Table of maximum atomic spin moment and density of states near the Fermi level for point defects in crystals that contain iron

Listed below are 10 point defects in crystals that contain iron with their maximum atomic spin moment and density of states near the Fermi level. The values were calculated in VASP at the AM05 level. All crystals were taken in structures that had already been relaxed with PBEsol.

```
crystal	crystal structure	defect	max. spin moment of an atom (μB)	DOS within 0.4 eV of the Fermi level (states/eV per atom)
TiVFe2	P4/mmm	12.5% Sc, +1% biaxial strain in the (001) plane	0.47	0.919
Al3Fe5	Im-3m	Ga-doped, cell of 32 atoms	2.17	1.060
Fe	bcc	Sb-doped, cell of 32 atoms	2.23	0.927
RbFe2Bi2	I4/mmm	25% Sb	2.25	0.546
Fe3Ag	Cu3Au type	Fe-on-Ag antisite, cell of 32 atoms	2.56	1.018
Fe3Ni	Fm-3m	Ag-doped, cell of 32 atoms	2.66	1.080
FeNi3	Cu3Au type	Bi-doped, cell of 32 atoms	2.87	0.986
FeNi6Pt	Fm-3m	Co-doped, cell of 32 atoms	2.96	1.252
Fe4Ni7Pt5	Cmm2	20% Ir	3.01	1.029
FeRu2Sn	Heusler	Fe-on-Sn antisite, cell of 32 atoms	3.05	0.868
```

The density of states near the Fermi level ranged from 0.546 states/eV per atom for RbFe2Bi2 with 25% Sb to 1.252 states/eV per atom for Co-doped FeNi6Pt. The maximum atomic spin moment and the density of states near the Fermi level appeared unrelated across the table. Although Sb-doped Fe and RbFe2Bi2 with 25% Sb were almost equal in maximum atomic spin moment (2.23 μB and 2.25 μB), their density of states near the Fermi level was not: 0.927 states/eV per atom for Sb-doped Fe and 0.546 states/eV per atom for RbFe2Bi2 with 25% Sb. Of the crystals in the table, 4 contain nickel. Their density of states near the Fermi level averaged 1.087 states/eV per atom, whereas the others averaged 0.890 states/eV per atom.